# Calculated density, minimum direct gap, mean nearest-neighbour distance and effective electron mass of crystals of space group P2_1/c

For 7 crystals of space group P2_1/c, the density, minimum direct gap, mean nearest-neighbour distance and effective electron mass were calculated with r2SCAN+D3(BJ), using the unnamed code, and are collected in the table.

```
crystal        density (g/cm³)  minimum direct gap (eV)  mean nearest-neighbour distance (Å)  electron mass (mₑ)
Li2SO4                    2.29                    7.067                               1.5984                 0.6
C5F4                      2.09                    3.259                               1.3392                 7.0
ZnH10C10Br4N2             2.47                    2.009                               1.3370                 4.3
SnH20Se2C8Cl4             2.18                    3.075                               1.3334                 1.7
ZnH10C10N2Cl4             1.84                    2.454                               1.3103                 4.3
H2C5S2N2                  1.81                    1.700                               1.3059                 3.1
H7C11N                    1.48                    2.274                               1.1571                 1.5
```

In general, the mean nearest-neighbour distance is larger where the density is higher. Not all crystals follow this pattern. For ZnH10C10Br4N2, the density is 2.47 g/cm³ and thus higher than the 2.29 g/cm³ of Li2SO4, while the mean nearest-neighbour distance of ZnH10C10Br4N2 (1.3370 Å) is smaller than that of Li2SO4 (1.5984 Å). Of the listed crystals, ZnH10C10Br4N2 has the highest density, at 2.47 g/cm³, and H7C11N the lowest, at 1.48 g/cm³. Calculations of this kind leave open whether all of these crystals can be made, and some of them exist only on paper.